For 14 crystals that contain cobalt, shear modulus and Debye temperature were computed using rigid-ion Morse in LAMMPS 22 Jul 2025, and the results are collected below.

```
crystal        structure  shear modulus (GPa)  elastic Debye temperature (K)
MgCoO2              R-3m                   97                            687
Co2Ni3O5            R-3m                  107                            629
Cr3FeCo2O8          R-3m                   74                            575
Mn3Co2O5            R-3m                   81                            568
CrFe3Co2O8          R-3m                   72                            564
CoSnO3               R3c                   96                            560
Ca6Ti2CoNiO12        R32                   58                            549
ZrTiCoNiO6            R3                   68                            537
Mg3CoO4               Pm                   30                            437
MgCoO2              P3m1                   31                            412
Mg2Co3O5            Imm2                   32                            402
MgCo2O3             Imm2                   32                            397
MgCo2O3             P3m1                   32                            397
MgCo5O6               Cm                   33                            385
```

Sorting by shear modulus puts the crystals roughly, but not strictly, in order of rising Debye temperature. MgCo5O6 and Mg3CoO4 go against this: MgCo5O6 has the higher shear modulus (33 GPa against 30 GPa), yet its Debye temperature is lower, 385 K against 437 K. Between MgCo5O6 (385 K) and MgCoO2 (R-3m) (687 K) lies the whole spread of Debye temperature in this table.